For 10 crystals that contain tin, the table gives density and volume per atom. The values come from PBEsol calculations that I run in VASP.

| crystal | density (g/cm³) | volume per atom (Å³) |
|---|---|---|
| SnPbSe2 (P4/nmm) | 7.360 | 27.29 |
| Sn2Pb2P2BrCl (P2/m) | 6.421 | 26.80 |
| InCuSn2P4 (I-4) | 4.855 | 23.07 |
| CuAgAu2Sn4 (P2/m) | 10.072 | 21.44 |
| Si2GeSnO8 (P3m1) | 2.526 | 20.57 |
| Ni2HgSn (P-6m2) | 10.764 | 16.84 |
| Sn2Pb4Sb2O13 (Imm2) | 8.438 | 14.22 |
| Cu4AgSn (F-43m) | 9.540 | 13.95 |
| Ca4SnPbO8 (P2/m) | 5.470 | 13.32 |
| Ni4Si3Sn (Pmm2) | 7.213 | 12.60 |

Between the density and the volume per atom, this table shows no clear relation. To get the density, I divide the mean atomic mass in u by the volume per atom in Å³ and multiply by 1.6605, which gives g/cm³. Of the crystals in the table, 3 contain oxygen. Their mean density is 5.478 g/cm³, against 8.032 g/cm³ for the others.